r2SCAN calculations in the unnamed plane-wave code supply the effective electron mass and minimum direct gap for the 11 crystals that contain tin of this table. Structural relaxation preceded these calculations and used PBEsol. The mean atomic mass is derived from the formula alone.

| crystal | structure | mean atomic mass (u) | electron mass (mₑ) | minimum direct gap (eV) |
|---|---|---|---|---|
| Sr2HfSnO6 | I4/m | 57 | 0.40 | 5.04 |
| Al4SnO8 | C2/m | 27 | 0.43 | 4.38 |
| SnSiO4 | C2/m | 35 | 0.57 | 3.36 |
| SnCO4 | C2/m | 32 | 0.51 | 1.98 |
| SrSc2SnO6 | R32 | 39 | 0.46 | 1.96 |
| Zn4Cd3SnO8 | Cm | 53 | 0.76 | 1.50 |
| CdSn5O6 | Cm | 67 | 0.29 | 1.10 |
| GeSn2N4 | Pm | 52 | 0.16 | 0.89 |
| Ba2SnPbO6 | I4/m | 70 | 0.29 | 0.84 |
| Sn2CN4 | Pm | 44 | 0.18 | 0.41 |
| Ge4Sn2Te3Se3 | Cm | 96 | 0.16 | 0.38 |

Crystals that contain oxygen, 8 in number, average 0.46 mₑ in effective electron mass. The remaining ones average 0.17 mₑ. Crystals with a larger minimum direct gap tend to have a larger effective electron mass, though not in every case. One exception is Sr2HfSnO6. It has a larger minimum direct gap than Zn4Cd3SnO8, 5.04 eV against 1.50 eV, but a smaller effective electron mass, 0.40 mₑ against 0.76 mₑ.